## Calculated band gap, formation energy and density for crystals that contain sulfur

The table below lists band gap, formation energy and density for 8 crystals that contain sulfur, all calculated with BLYP+D3 in SIESTA.

| crystal | structure | band gap (eV) | formation energy (eV/atom) | density (g/cm³) |
|---|---|---|---|---|
| Cd12TeSeS10 | P1 | 0.866 | -0.83 | 4.86 |
| Zn6Cd2TeSeS6 | Pm | 0.630 | -0.85 | 4.58 |
| MgCd5S6 | P3m1 | 1.461 | -1.05 | 4.26 |
| AlInCu2S4 | I-4 | 0.940 | -0.97 | 4.05 |
| Mg3ZnSO3 | Amm2 | 1.143 | -2.22 | 3.84 |
| MgZn5S6 | P3m1 | 2.401 | -1.16 | 3.66 |
| Mg3ZnS2O2 | Cmmm | 2.071 | -1.81 | 3.39 |
| Mg3ZnS4 | Cmmm | 1.171 | -1.53 | 3.08 |

There is a tendency for formation energy and density to rise together: where the formation energy is higher, the density is usually higher too. Against the tendency, Mg3ZnS4 and Mg3ZnSO3 stand the other way round in density: Mg3ZnS4 has the higher formation energy (-1.53 eV/atom vs. -2.22 eV/atom), but a density of 3.08 g/cm³, which is lower than 3.84 g/cm³.

Band gaps calculated with BLYP+D3 are usually smaller than measured ones.